In this table, 14 crystals of the NiAs type appear with their density of states near the Fermi level, density and lattice parameter a. None of the numbers were measured. All were calculated with PBEsol in CP2K 2026.2.

| crystal | DOS within 0.2 eV of the Fermi level (states/eV per atom) | density (g/cm³) | a (Å) |
|---|---|---|---|
| SiPb | 0.55 | 7.7 | 3.9535 |
| CoS | 0.81 | 6.3 | 3.3127 |
| NiAs | 0.60 | 7.8 | 3.6331 |
| TiGe | 0.48 | 5.6 | 3.5602 |
| TiAs | 0.80 | 5.9 | 3.6323 |
| PtSn | 0.38 | 12.5 | 4.1896 |
| FeSe | 1.01 | 7.2 | 3.8063 |
| VSe | 0.82 | 6.3 | 3.6947 |
| TaP | 0.34 | 11.4 | 3.2645 |
| TaS | 0.59 | 11.8 | 3.2235 |
| FeS | 1.02 | 6.2 | 3.2902 |
| PtSb | 0.45 | 12.4 | 4.2291 |
| TaAs | 0.30 | 12.4 | 3.3510 |
| TaN | 0.25 | 15.3 | 2.8878 |

Sorting by density brings out a trend: the density of states near the Fermi level is mostly lower where the density is higher, even if not in every case. One exception is FeSe: its density is higher than that of TiGe (7.2 g/cm³ against 5.6 g/cm³), yet its density of states near the Fermi level is higher, at 1.01 states/eV per atom against 0.48 states/eV per atom. Along TaN 0.25 states/eV per atom, TaP 0.34 states/eV per atom, TaAs 0.30 states/eV per atom, where one element moves down its group of the periodic table, the density of states near the Fermi level follows no single direction.